Calculations with PBE in VASP 6.6.1 give the Poisson's ratio and density of states near the Fermi level of 8 crystals of two elements, collected in the table below.

```
crystal               Poisson's ratio  DOS within 0.2 eV of the Fermi level (states/eV per atom)
TiH2 (I4/mmm)                    0.43                                                       0.42
NiSi (P2_13)                     0.38                                                       0.34
YSn3 (Cu3Au type)                0.36                                                       0.56
Mg2Pt (antifluorite)             0.34                                                       0.30
ZnTe (rock salt)                 0.34                                                       0.51
VMn (CsCl type)                  0.29                                                       0.36
VB (rock salt)                   0.25                                                       0.27
GeC (rock salt)                  0.23                                                       0.44
```

TiH2 tops the list for Poisson's ratio with 0.43, while GeC comes last with 0.23. As for Poisson's ratio and density of states near the Fermi level, the table gives no sign that one tracks the other.